# Calculated values of mean nearest-neighbour distance and density across elemental crystals

The table lists the mean nearest-neighbour distance and density of 9 elemental crystals. We calculate all values with r2SCAN+D3(BJ)-ATM in the unnamed code.

| crystal | structure | mean nearest-neighbour distance (Å) | density (g/cm³) |
|---|---|---|---|
| O | P4_2/mnm | 1.2055 | 1.47 |
| C | diamond | 1.5396 | 3.55 |
| Nb | bcc | 2.8487 | 8.67 |
| Ru | hcp | 2.6356 | 12.51 |
| S | P3_121 | 2.0691 | 2.11 |
| Ti | hcp | 2.8584 | 4.66 |
| Cu | fcc | 2.5195 | 9.33 |
| Bi | R-3m | 3.0672 | 9.70 |
| Ag | fcc | 2.8908 | 10.49 |

The density ranges from 1.47 g/cm³ for O to 12.51 g/cm³ for Ru. The density and the mean nearest-neighbour distance follow a common trend: where the density is higher, the mean nearest-neighbour distance is usually larger too. Ru and Ti illustrate a departure: the density is 12.51 g/cm³ for Ru and 4.66 g/cm³ for Ti, but the mean nearest-neighbour distance of Ru (2.6356 Å) is smaller than that of Ti (2.8584 Å).